We calculated the band gaps of 9 crystals that contain oxygen. The calculations used SCAN and were run in VASP 6.6.1. The crystal structures were relaxed beforehand with another method, PBEsol. The mean atomic mass comes from the formula, not from the calculations.

| crystal | structure | mean atomic mass (u) | band gap (eV) |
|---|---|---|---|
| Hf4Al2CO | P-3m1 | 99.5 | 0.0 |
| CaTa4Sn3O14 | R-3m | 61.1 | 1.4 |
| SnO2 | P3_221 | 50.2 | 2.2 |
| Sc2TaNbO8 | P2 | 41.0 | 4.2 |
| CoO | R-3m | 37.5 | 0.0 |
| GeO2 | P3_221 | 34.9 | 3.8 |
| TiO2 | fluorite | 26.6 | 1.6 |
| ScAlO3 | R3c | 24.0 | 5.4 |
| Mg2SiO4 | P-3m1 | 20.1 | 5.5 |

As a tendency, the mean atomic mass is lower in crystals whose band gap is larger. Compare Sc2TaNbO8 with TiO2. The band gap is 4.2 eV for Sc2TaNbO8 and 1.6 eV for TiO2. The mean atomic mass is 41.0 u for Sc2TaNbO8 and 26.6 u for TiO2, so it is higher for the crystal with the larger band gap. SnO2 and CoO form one more exception. The band gap is larger for SnO2 (2.2 eV) than for CoO (0.0 eV). The mean atomic mass, however, is higher for SnO2. It is 50.2 u, compared with 37.5 u for CoO.